What follows are calculated band gap, energy above the bulk and mean nearest-neighbour distance for 8 sheets that contain aluminium. I did the calculations in VASP at the rev-vdW-DF2 level.

\begin{tabular}{lrrrr}
\hline
crystal & form & band gap (eV) & energy above the bulk (J/m²) & mean nearest-neighbour distance (Å) \\
\hline
AlCuSb4Te8 & 2 layers & 0.0 & 0.406 & 2.90 \\
AlGe2SbSe5 & 2 layers & 0.0 & 0.409 & 2.73 \\
AlAgSb2Se5 & 2 layers & 0.0 & 0.469 & 2.73 \\
AlInTeSe & single layer & 1.9 & 0.262 & 2.68 \\
AlCuSe2 & single layer & 0.0 & 0.331 & 2.50 \\
Al8Te2Se3S3 & single layer & 1.4 & 0.253 & 2.44 \\
CrAlCl2O2 & 2 layers & 0.8 & 0.227 & 2.06 \\
AlClO & single layer & 5.8 & 0.224 & 2.02 \\
\hline
\end{tabular}

The band gap of CrAlCl2O2 is 0.8 eV and that of AlClO is 5.8 eV, even though their energies above the bulk are nearly equal (0.227 J/m² and 0.224 J/m²). Where the energy above the bulk is higher, the band gap is mostly smaller. One case that goes against this is AlInTeSe and CrAlCl2O2: AlInTeSe has the higher energy above the bulk of the two (0.262 J/m² against 0.227 J/m²), yet its band gap of 1.9 eV is larger than the 0.8 eV of CrAlCl2O2. For the 3 crystals that contain antimony I get a mean band gap of 0.0 eV, against 2.0 eV for all the others.